**Films with (001) faces compared by density of states near the Fermi level and work function**

Below you will find 8 films with (001) faces, each with its density of states near the Fermi level and work function. These numbers were calculated, not measured: the method is PBEsol, and the program is GPAW 26.7.0. The crystal structures themselves come from an earlier relaxation with r2SCAN, a separate method.

```
crystal       crystal structure    film  DOS within 0.2 eV of the Fermi level (states/eV per atom)  work function (eV)
TaAg(001)                P4/nmm   6.0 Å                                                       2.11                4.72
Ta8Au(001)               I4/mmm   3.4 Å                                                       1.33                3.97
GaP(001)              rock salt   5.1 Å                                                       0.64                5.29
PdSe2(001)                 Pa-3  12.5 Å                                                       0.43                5.06
VC(001)               rock salt  10.3 Å                                                       0.57                4.33
Ti2VN3(001)              I4/mmm  18.8 Å                                                       0.53                3.27
PtGe(001)                  Pnma   9.1 Å                                                       0.43                4.74
TiTa2C3(001)               Immm   9.3 Å                                                       0.35                4.17
```

The highest density of states near the Fermi level belongs to TaAg(001) (2.11 states/eV per atom), and the lowest to TiTa2C3(001) (0.35 states/eV per atom). The density of states near the Fermi level does not follow the work function in any clear way for these crystals. The work function is almost equal for TaAg(001) (4.72 eV) and PtGe(001) (4.74 eV). Their density of states near the Fermi level, however, differs clearly, with 2.11 states/eV per atom for TaAg(001) and 0.43 states/eV per atom for PtGe(001).